Electron affinity, band gap and ionisation energy of films that contain tin

Here we have 10 films that contain tin. For each one, the electron affinity, band gap and ionisation energy were calculated with HSE06 in VASP. The atoms were not relaxed in these runs. That step had been done before, with PBE.

```
crystal             crystal structure                     film  electron affinity (eV)  band gap (eV)  ionisation energy (eV)
Si2GeSn(11-20)                   P3m1          4.1 Å, H-capped                     2.4            3.5                    5.90
Si3Ge2Sn(100)                    Imm2          4.1 Å, H-capped                     3.0            2.3                    5.29
Ca2Zn3SnSb4(10-11)                  –  14 Å, Sn at the surface                     3.0            0.9                    3.98
SnPb2Se2S(11-20)                 P3m1                    8.6 Å                     3.3            1.5                    4.86
SiSn(100)                        Pmma         10.5 Å, H-capped                     3.4            1.5                    4.84
MgSnPb4S6(110)                   P2/m                    7.2 Å                     3.5            2.0                    5.47
Ge2SnTe3(010)                      Cm                    4.3 Å                     3.9            1.1                    4.96
GeSnSb2Te5(010)                    Cm                   12.4 Å                     4.0            0.8                    4.81
Rb2SnBr6(111)                   Fm-3m                    6.4 Å                     4.5            2.8                    7.30
TiSnO4(010)                      Cmmm                   10.1 Å                     5.2            3.0                    8.21
```

The band gap and the ionisation energy tend to move together. A larger band gap usually comes with a higher ionisation energy. There can be exceptions. SiSn(100) and Ge2SnTe3(010) break the pattern. The band gap of SiSn(100) is larger: 1.5 eV against 1.1 eV. But its ionisation energy is lower: 4.84 eV against 4.96 eV. In the table, Si2GeSn(11-20) has the largest band gap. That value is 3.5 eV. At the other end sits GeSnSb2Te5(010), with 0.8 eV.